# Calculated band gap and mean nearest-neighbour distance for films with (11-20) faces

For 10 films with (11-20) faces, the band gap and mean nearest-neighbour distance were calculated with r2SCAN, using the unnamed plane-wave code. The results are collected in the table that follows.

```
crystal             crystal structure                    film  band gap (eV)  mean nearest-neighbour distance (Å)
Al2O3(11-20)                      R3m                   9.0 Å          4.126                                 1.79
ScAlGaN3(11-20)                  P3m1                   8.1 Å          2.191                                 1.90
Al2GaIn2As5(11-20)                R3m                   4.1 Å          2.047                                 2.45
GaAlN2(11-20)                     R3m                   4.7 Å          1.752                                 1.83
YScInN3(11-20)                   P3m1                   8.4 Å          1.035                                 2.19
AlGaPN(11-20)                     R3m                   6.9 Å          0.986                                 1.92
Re3N(11-20)                     P-6m2                   8.4 Å          0.000                                 2.19
LaY(11-20)                        R3m                   3.7 Å          0.000                                 3.43
ZrMoN2(11-20)                   P-6m2                   6.0 Å          0.000                                 2.06
AgAuPdSn(11-20)                     –  8 Å, Ag at the surface          0.000                                 2.73
```

The spread in mean nearest-neighbour distance is bounded by Al2O3(11-20), at 1.79 Å, and LaY(11-20), at 3.43 Å. Broadly speaking, band gap and mean nearest-neighbour distance move in opposite directions in this table. One departure from the rule concerns Al2GaIn2As5(11-20) and AlGaPN(11-20). Although Al2GaIn2As5(11-20) has the larger band gap (2.047 eV, compared with 0.986 eV), its mean nearest-neighbour distance of 2.45 Å is larger than the 1.92 Å of AlGaPN(11-20).